For 10 films with (010) faces, work function and density of states near the Fermi level as calculated with LDA using CP2K 2026.2. Crystal structures relaxed with r2SCAN before these calculations.

```
crystal            crystal structure    film  work function (eV)  DOS within 0.2 eV of the Fermi level (states/eV per atom)
CoNiGe2(010)                  Pmc2_1  17.6 Å                 4.5                                                       0.38
Al2GaInTe3Se(010)               Immm  14.6 Å                 4.5                                                       0.45
ScTi2N3(010)                    Immm   4.3 Å                 2.8                                                       0.48
NiSb2(010)                      Pnnm  12.5 Å                 4.7                                                       0.55
YAl3Ni(010)                     Pnma   8.0 Å                 4.2                                                       0.59
Ni3Ag2Sn2(010)                    Cm  10.0 Å                 4.8                                                       0.67
TiAl2(010)                      Pmmn   9.4 Å                 4.0                                                       0.83
Ti2Ni2SiGe(010)               P2_1/m   3.7 Å                 4.6                                                       0.88
ZrNi(010)                       Cmcm  14.8 Å                 3.8                                                       0.88
Ti2Mo2CN(010)                   Imm2   6.3 Å                 4.2                                                       0.96
```

Density of states near the Fermi level is highest for Ti2Mo2CN(010) (0.96 states/eV per atom) and lowest for CoNiGe2(010) (0.38 states/eV per atom). Density of states near the Fermi level shows no clear dependence on work function among these crystals. Crystals that contain titanium (4 of them) average 0.79 states/eV per atom in density of states near the Fermi level, against 0.59 states/eV per atom for the others.